**Band gaps across crystals that contain indium**

The rows hold 14 crystals that contain indium. Their band gaps are calculated values, obtained with PBE+D3(BJ) in SIESTA. All crystal structures had been relaxed with PBEsol before these calculations. Mean atomic mass comes from the formula alone, not from the calculations.

| crystal | mean atomic mass (u) | band gap (eV) |
|---|---|---|
| Al3InO6 (R3) | 29.18 | 3.7 |
| Ga3InO6 (R3) | 42.00 | 2.1 |
| Al2InN3 (Cmc2_1) | 35.13 | 1.7 |
| Al2In3P5 (Cm) | 55.33 | 1.2 |
| Ga2InP3 (P3m1) | 57.86 | 1.2 |
| Al2GaInSe6 (Pm) | 71.23 | 0.9 |
| AlInCu2O4 (P-3m1) | 41.61 | 0.8 |
| AlGaInAs3 (Cm) | 72.72 | 0.7 |
| InAuS3 (C2/c) | 81.59 | 0.4 |
| In2AsP (Pmm2) | 83.88 | 0.3 |
| GaInAs2 (Cm) | 83.60 | 0.0 |
| In4Sb3P (Cm) | 106.94 | 0.0 |
| Ga3InSb4 (P-4m2) | 101.38 | 0.0 |
| GaIn5N6 (P3m1) | 60.66 | 0.0 |

Of the crystals, 3 contain oxygen. Their mean band gap is 2.2 eV, against 0.6 eV for the others. Sort the rows by mean atomic mass, and the band gap mostly falls. One exception is InAuS3. Its mean atomic mass is higher than that of GaIn5N6, 81.59 u against 60.66 u. Yet its band gap is larger, 0.4 eV against 0.0 eV.